Here we give the maximum gap near the Fermi level and defect formation energy for 8 point defects in crystals that contain silicon. These are calculated values, obtained with PBEsol in VASP.

| crystal | crystal structure | defect | max. gap near the Fermi level (eV) | defect formation energy (eV) |
|---|---|---|---|---|
| ZnSiN2 | R3m | O interstitial, cell of 29 atoms | 1.52 | -0.1 |
| Si3Ge7 | R3m | Li interstitial, cell of 31 atoms | 0.39 | 0.2 |
| Si2C3 | R3m | Si vacancy (site 1 of 4), cell of 39 atoms | 0.23 | 6.0 |
| Si3Ge2Sn | P3m1 | Ge-on-Sn antisite, cell of 24 atoms | 0.23 | -0.3 |
| SiC | P3m1 | O interstitial, cell of 41 atoms | 1.27 | 1.0 |
| SiGe | Cm | Ge-on-Si antisite (site 1 of 5), cell of 30 atoms | 0.44 | 0.0 |
| TiSi3O8 | C2/m | O vacancy (site 3 of 3), cell of 35 atoms | 0.83 | 6.1 |
| Ga2Si2O7 | C2/m | H interstitial, cell of 34 atoms | 3.44 | 1.7 |

- The highest defect formation energy in the table, 6.1 eV, is found for the O vacancy in TiSi3O8. At the other end, the Ge-on-Sn antisite in Si3Ge2Sn has the lowest defect formation energy, -0.3 eV.
- Set against the maximum gap near the Fermi level, the defect formation energy of these crystals shows no evident trend.
- Averaged over the 3 crystals that contain germanium, the defect formation energy is 0.0 eV. For the remaining crystals the mean is 2.9 eV.

Each defect is neutral, and its energy is for atoms exchanged with the pure elements.